# Computed volume per atom and density of selected crystals that contain platinum

The volume per atom and density of 10 crystals that contain platinum were computed with CP2K, using rev-vdW-DF2, and are shown in the following table.

```
crystal,volume per atom (Å³),density (g/cm³)
PtSnSe2S2 (P2_1/m),22.9,6.5
PtSn (NiAs type),21.3,12.2
PtRh3 (Cu3Au type),14.3,14.6
Co3PtSi2Ge2 (Pm),13.4,8.9
SrPtGe3 (I4mm),21.5,7.7
Pt4TeSe4S3 (Pm),21.5,8.5
PtSnSe2S2 (Cm),22.9,6.5
Pt3Rh (Cu3Au type),15.1,18.9
TiPtGe (half-Heusler),17.9,9.8
TaPtS4 (C2/m),19.6,7.1
```

Crystals with a higher density mostly have a smaller volume per atom. One exception is PtSn. Its density is higher than that of Co3PtSi2Ge2 (12.2 g/cm³ against 8.9 g/cm³), and still its volume per atom, at 21.3 Å³, is larger than that of Co3PtSi2Ge2, at 13.4 Å³. The mean atomic mass of PtSn is 156.90 u, that of Co3PtSi2Ge2 only 71.66 u. This difference accounts for the higher density of PtSn, despite its larger volume per atom, because density is the mean atomic mass divided by the volume per atom.